Crystals of space group R-3m that contain molybdenum: formation energy, elastic constant C44 and elastic constant C33

Given below: formation energy, elastic constant C44 and elastic constant C33 of 13 crystals of space group R-3m that contain molybdenum. All values were calculated with MACE-MPA-0, using MACE.

| crystal | formation energy (eV/atom) | C44 (GPa) | C33 (GPa) |
|---|---|---|---|
| AgMo | 0.544 | 34 | 236.96 |
| CuMo | 0.352 | 52 | 325.66 |
| Fe3Mo3Sn2 | 0.196 | 27 | 288.58 |
| Cu7Mo6 | 0.181 | 74 | 390.28 |
| Mo3Sb2 | 0.165 | 29 | 153.57 |
| Cr7Mo6 | 0.095 | 63 | 321.30 |
| Zn12WMo | -0.001 | 56 | 236.87 |
| IrMo | -0.101 | 142 | 553.55 |
| TiCo4Mo | -0.129 | 71 | 278.18 |
| Al2FeCo4Mo | -0.263 | 56 | 390.85 |
| Nb2V2MoC5 | -0.337 | 208 | 455.79 |
| ZrMoN2 | -0.900 | 126 | 272.69 |
| Zr4MoN5 | -1.424 | 129 | 319.38 |

In most cases, the crystal with the higher elastic constant C44 has the lower formation energy. This does not hold for Cu7Mo6 and Al2FeCo4Mo. The elastic constant C44 of Cu7Mo6, 74 GPa, exceeds the 56 GPa of Al2FeCo4Mo, but the formation energy of Cu7Mo6 is higher: 0.181 eV/atom against -0.263 eV/atom.